I calculated the ionisation energy and minimum direct gap of 18 films that contain arsenic with HSE06 in VASP, and the table below lists the results. Before these runs, the structures were relaxed with r2SCAN.

| crystal | crystal structure | film | ionisation energy (eV) | minimum direct gap (eV) |
|---|---|---|---|---|
| BaAgAs(11-20) | P6_3/mmc | 9.1 Å | 3.63 | 0.97 |
| TiRhAs(110) | half-Heusler | 8.2 Å | 4.38 | 0.63 |
| FeAsSe(010) | P2_1/c | 8.7 Å | 4.65 | 0.90 |
| In2AgAsSe2(100) | I-4m2 | 8.5 Å | 5.03 | 0.52 |
| PtSbAs(001) | P2_13 | 12.4 Å | 5.10 | 0.31 |
| In2AsP(001) | P2_13 | 11.1 Å | 5.27 | 1.09 |
| In3As2P(100) | Imm2 | 8.5 Å | 5.40 | 1.67 |
| In2CuAsSe2(100) | I-4m2 | 4.2 Å | 5.41 | 1.43 |
| Al5SbAs3P(11-20) | R3m | 6.1 Å | 5.57 | 0.77 |
| Ga3In2As5(010) | Cm | 4.1 Å | 5.59 | 2.40 |
| GaInAs2(11-20) | R3m | 4.2 Å | 5.60 | 2.46 |
| Al3GaIn2As3P3(010) | Cm | 12.1 Å | 5.67 | 2.22 |
| Al3GaBiAs3(11-20) | R3m | 4.1 Å | 5.67 | 2.47 |
| Al7As5P2(110) | – | 14 Å, P at the surface | 5.82 | 2.08 |
| CuSiAsS(11-20) | R3m | 3.8 Å | 5.84 | 2.03 |
| GaAs(001) | Pa-3 | 3.5 Å | 5.91 | 2.62 |
| Al4GaAsP4(11-20) | R3m | 5.8 Å | 5.97 | 1.13 |
| Al4SbAsP2(11-20) | R3m | 4.1 Å | 6.11 | 2.69 |

The minimum direct gap of Al4SbAsP2(11-20), 2.69 eV, is the largest minimum direct gap here, while that of PtSbAs(001), 0.31 eV, is the smallest minimum direct gap. On the whole the ionisation energy goes up with the minimum direct gap, with some exceptions. Ga3In2As5(010) and Al4GaAsP4(11-20) do not fit the trend: minimum direct gap 2.40 eV against 1.13 eV, yet ionisation energy 5.59 eV against 5.97 eV, so the ionisation energy of Ga3In2As5(010) is lower.